In the table I have put together the outward shift of the neighbours and maximum shift of a host atom of 13 point defects in crystals that contain titanium. I calculated every value myself in VASP at the PBE+D3(BJ) level.

| crystal | crystal structure | defect | mean outward shift of neighbours (Å) | max. shift of a host atom (Å) |
|---|---|---|---|---|
| Hf2Ti2TeSe7 | Cm | Hf vacancy (next to 4 Se and 2 Te), cell of 23 atoms | -0.108 | 0.995 |
| TiSn3Se3S5 | P3m1 | S-on-Sn antisite (site 1 of 3), cell of 36 atoms | -0.095 | 0.121 |
| TiSn2S6 | P-3m1 | Ti vacancy, cell of 35 atoms | -0.075 | 0.693 |
| Hf3TiSe8 | P2/m | Hf vacancy (site 3 of 3), cell of 23 atoms | -0.061 | 0.077 |
| TiMoSe4 | P-6m2 | Ti vacancy, cell of 23 atoms | -0.011 | 0.053 |
| HfTiSe2S2 | Pm | Se-on-S antisite (next to 2 Hf and 1 Ti), cell of 24 atoms | 0.029 | 0.039 |
| TiMoSe2S2 | P3m1 | S vacancy (site 2 of 4), cell of 35 atoms | 0.071 | 0.140 |
| Hf2TiS6 | P-3m1 | Hf-on-Ti antisite, cell of 36 atoms | 0.076 | 0.076 |
| HfTiN2Cl2 | Pmm2 | N vacancy (site 1 of 2), cell of 23 atoms | 0.084 | 0.160 |
| TiSnTe2S2 | P3m1 | Te-on-S antisite (next to 3 Sn), cell of 24 atoms | 0.087 | 0.157 |
| LiTi3S6 | P-3m1 | Li-on-S antisite (site 3 of 3), cell of 40 atoms | 0.186 | 0.350 |
| TiPBr | P3m1 | Br-on-P antisite, cell of 27 atoms | 0.234 | 0.249 |
| TiSn2Se6 | R-3 | Sn-on-Se antisite, cell of 36 atoms | 0.273 | 0.393 |

Of all the crystals in the table, the Sn-on-Se antisite in TiSn2Se6 has the largest outward shift of the neighbours (0.273 Å) and the Hf vacancy in Hf2Ti2TeSe7 the smallest (-0.108 Å). The maximum shift of a host atom and the outward shift of the neighbours do not seem to be related in any clear way here.